The numbers below are calculated, not measured. They give density of states near the Fermi level and change in volume per atom for 8 point defects in crystals that contain selenium, from r2SCAN runs in GPAW.

| crystal | crystal structure | defect | DOS within 0.4 eV of the Fermi level (states/eV per atom) | change in volume (%) |
|---|---|---|---|---|
| PdSe2 | Pa-3 | Te-doped, cell of 24 atoms | 0.6 | 1.455 |
| TlCu2Se2 | I4/mmm | 25% S | 0.5 | -2.174 |
| Se | Pm-3m | I-doped, cell of 64 atoms | 0.5 | 1.480 |
| CuSe2 | Pnnm | 25% S | 0.5 | -3.992 |
| TaInSe2 | P-6m2 | 25% Ga | 0.4 | -0.687 |
| AgSnSe2 | R-3m | 25% Ti | 0.3 | -1.803 |
| TaNbSe8 | P422 | 12.5% S | 0.2 | -2.156 |
| InAgSe2 | P3m1 | Te-doped, cell of 36 atoms | 0.2 | 1.087 |

Sorting by density of states near the Fermi level doesn't put the changes in volume per atom in any clear order.